The following table gives 8 crystals of space group P4mm together with their density and mean nearest-neighbour distance, as obtained from r2SCAN calculations run in VASP. The mean atomic mass was not obtained from the calculations but simply worked out from each formula.

| crystal | density (g/cm³) | mean atomic mass (u) | mean nearest-neighbour distance (Å) |
|---|---|---|---|
| Mn3Pb | 8.62 | 93 | 2.921 |
| W2Mo2Si7Ge | 8.43 | 69 | 2.590 |
| BaPd2BiAs | 8.39 | 127 | 2.784 |
| Ta2Mo2Si7Ge | 8.05 | 69 | 2.624 |
| In5Ag2Sn | 7.98 | 114 | 3.071 |
| SrTiPb2O6 | 7.58 | 65 | 2.102 |
| Ti2SnPbO6 | 6.46 | 52 | 1.969 |
| TiPbSe3 | 5.73 | 98 | 2.527 |

The mean nearest-neighbour distance follows the mean atomic mass fairly well here. In most pairs of crystals, the one with the higher mean atomic mass also has the larger mean nearest-neighbour distance. Look at TiPbSe3 and Ta2Mo2Si7Ge to see that the rule is not strict: TiPbSe3 has a higher mean atomic mass (98 u against 69 u), but a smaller mean nearest-neighbour distance (2.527 Å against 2.624 Å). The mean nearest-neighbour distance ranges from 1.969 Å for Ti2SnPbO6 up to 3.071 Å for In5Ag2Sn.